### Table of maximum atomic spin moments for crystals of four elements

The calculations used vdW-DF2 as implemented in SIESTA. They were carried out for 6 crystals of four elements. The table gives the resulting maximum atomic spin moments. Before these calculations, all structures were relaxed with r2SCAN. The mean atomic mass is not a result of the calculations. It follows from the formula.

```
crystal	mean atomic mass (u)	max. spin moment of an atom (μB)
Hf5TiCr2N8 (I4/mmm)	72	2.766
Sc2Zn4FeGe2 (I4/mmm)	61	2.312
LaMnPO (P4/nmm)	60	3.391
Hf3Ti3Cr2N8 (Immm)	56	2.613
La2AlFeO6 (Fm-3m)	46	3.911
HfTi5Cr2N8 (I4/mmm)	40	2.435
```

The maximum atomic spin moment ranges from 2.312 μB for Sc2Zn4FeGe2 to 3.911 μB for La2AlFeO6. Sorting the crystals by maximum atomic spin moment does not put them in any clear order of mean atomic mass.